Band gaps, crystals of space group P3m1 that contain sulfur

Band gaps were calculated for 11 crystals of space group P3m1 that contain sulfur with r2SCAN in GPAW 26.7.0 and are collected below. The mean atomic mass column comes from the formula, not from the calculations.

```
crystal       mean atomic mass (u)  band gap (eV)
HgPbSeS                        130           0.78
ZnHg2PbTe2S2                   124           0.31
ZnHg3Se2S2                     111           0.00
MgHg2Se2S                      103           0.00
Cd3Se2S                         88           1.11
Zn5Hg3SeS7                      77           0.68
MgCdTeS                         74           1.04
Zn4CdS5                         53           1.93
Mg6TeSe3S2                      48           2.00
MnZnS2                          46           1.29
Mg3ZnS4                         33           3.31
```

Crystals that contain mercury: 5, mean band gap 0.35 eV. All others: mean 1.78 eV. Where the band gap is larger, the mean atomic mass is mostly lower. Exception: HgPbSeS has the larger band gap (0.78 eV vs 0.00 eV for MgHg2Se2S), but its mean atomic mass is higher (130 u vs 103 u).